The numbers below are calculated, not measured. They give minimum direct gap and volume per atom for 12 crystals of space group Cmc2_1, from r2SCAN+D3(BJ) runs in the unnamed plane-wave code. I didn't calculate the mean atomic mass. It's taken from the formula of each crystal.

```
crystal    minimum direct gap (eV)  mean atomic mass (u)  volume per atom (Å³)
In2Te3                         0.7                 122.5                 34.03
GaInTe3                        0.9                 113.5                 32.22
In2Se3                         1.2                  93.3                 27.26
Ag2SnSeS2                      0.5                  79.6                 25.12
In2S3                          1.8                  65.2                 23.80
GaInSeS2                       2.1                  65.5                 23.33
GaInS3                         2.4                  56.1                 22.26
SiS                            0.4                  30.1                 22.08
Ge2As2O                        1.2                  62.2                 20.86
Ge2N2O                         3.6                  37.9                 13.62
In2O3                          1.4                  55.5                 12.33
GaInO3                         2.3                  46.5                 12.32
```

Crystals with a larger volume per atom mostly have a higher mean atomic mass as well. It's a tendency, not a rule. Compare SiS with In2O3. SiS has a larger volume per atom (22.08 Å³ against 12.33 Å³). Its mean atomic mass, though, is lower: 30.1 u against 55.5 u.